## Band gap and effective electron mass across crystals that contain lead

We calculated the band gap and effective electron mass for 12 crystals that contain lead, using LDA in CP2K, and collected the results in the table that follows. The crystal structures were relaxed beforehand with PBEsol, and these calculations start from those structures. Keep in mind that the mean atomic mass is fixed by the formula and isn't calculated.

| crystal | structure | band gap (eV) | mean atomic mass (u) | electron mass (mₑ) |
|---|---|---|---|---|
| Hg6Pb2Te6SeS | R3m | 0.31 | 156 | 0.237 |
| Pb5Te2S3 | R-3m | 0.34 | 139 | 0.114 |
| Ge2Pb3Te5 | R-3m | 0.46 | 140 | 0.101 |
| MgZnPbS3 | P3m1 | 0.47 | 66 | 0.257 |
| Ge2PbTe2Se | P1 | 0.56 | 114 | 0.276 |
| Pb3SeS2 | P31m | 0.99 | 127 | 0.241 |
| PbGeO3 | C2/m | 1.05 | 66 | 0.614 |
| Cd4Pb4SeS7 | Cm | 1.18 | 99 | 0.698 |
| ZrTiPb2O6 | Amm2 | 2.09 | 65 | 0.292 |
| Al2PbS4 | Cccm | 2.41 | 56 | 0.493 |
| TiSnPb2O6 | R3m | 2.49 | 68 | 0.797 |
| Pb2OF2 | P4_2/nmc | 2.73 | 94 | 0.509 |

There is a tendency here: where the band gap is larger, the effective electron mass is usually larger too. Compare Ge2Pb3Te5 with Hg6Pb2Te6SeS. The band gap is larger for Ge2Pb3Te5 (0.46 eV against 0.31 eV), but the effective electron mass of Ge2Pb3Te5 is smaller (0.101 mₑ against 0.237 mₑ). If you split the table, the 4 crystals that contain tellurium come to a mean effective electron mass of 0.182 mₑ, and the rest to 0.488 mₑ.